Listed below are the formation energy, density and volume per atom of 11 crystals that contain copper, as calculated with MACE-MPA-0 in MACE 0.3.16.

```json
[
  {"crystal": "FeCoCuPb", "structure": "F-43m", "formation energy (eV/atom)": 0.433, "density (g/cm³)": 10.9, "volume per atom (Å³)": 14.7},
  {"crystal": "Cu5W", "structure": "P6_322", "formation energy (eV/atom)": 0.323, "density (g/cm³)": 11.0, "volume per atom (Å³)": 12.6},
  {"crystal": "Cu3AgRh2", "structure": "Pm", "formation energy (eV/atom)": 0.101, "density (g/cm³)": 10.1, "volume per atom (Å³)": 13.8},
  {"crystal": "HfFeCu6Sb4", "structure": "I4mm", "formation energy (eV/atom)": 0.061, "density (g/cm³)": 8.7, "volume per atom (Å³)": 17.6},
  {"crystal": "CoNi2Cu", "structure": "R3m", "formation energy (eV/atom)": 0.032, "density (g/cm³)": 8.9, "volume per atom (Å³)": 11.2},
  {"crystal": "Cu2Si", "structure": "P-62m", "formation energy (eV/atom)": -0.010, "density (g/cm³)": 7.0, "volume per atom (Å³)": 12.3},
  {"crystal": "CaCu5", "structure": "F-43m", "formation energy (eV/atom)": -0.053, "density (g/cm³)": 6.7, "volume per atom (Å³)": 14.9},
  {"crystal": "CaLiCu4", "structure": "Cmmm", "formation energy (eV/atom)": -0.121, "density (g/cm³)": 5.2, "volume per atom (Å³)": 16.1},
  {"crystal": "Al2CuRu", "structure": "P4mm", "formation energy (eV/atom)": -0.500, "density (g/cm³)": 6.8, "volume per atom (Å³)": 13.4},
  {"crystal": "Zn2CuO3", "structure": "P6_3mc", "formation energy (eV/atom)": -1.209, "density (g/cm³)": 5.5, "volume per atom (Å³)": 12.2},
  {"crystal": "MgCu2O3", "structure": "Pmmn", "formation energy (eV/atom)": -1.376, "density (g/cm³)": 5.3, "volume per atom (Å³)": 10.4}
]
```

The formation energy is highest for FeCoCuPb (0.433 eV/atom) and lowest for MgCu2O3 (-1.376 eV/atom). Crystals with a higher density tend to have a higher formation energy as well. The tendency does not hold for Zn2CuO3 and CaLiCu4. With a density of 5.5 g/cm³, Zn2CuO3 exceeds CaLiCu4 (5.2 g/cm³), but its formation energy, -1.209 eV/atom, is lower than that of CaLiCu4, -0.121 eV/atom.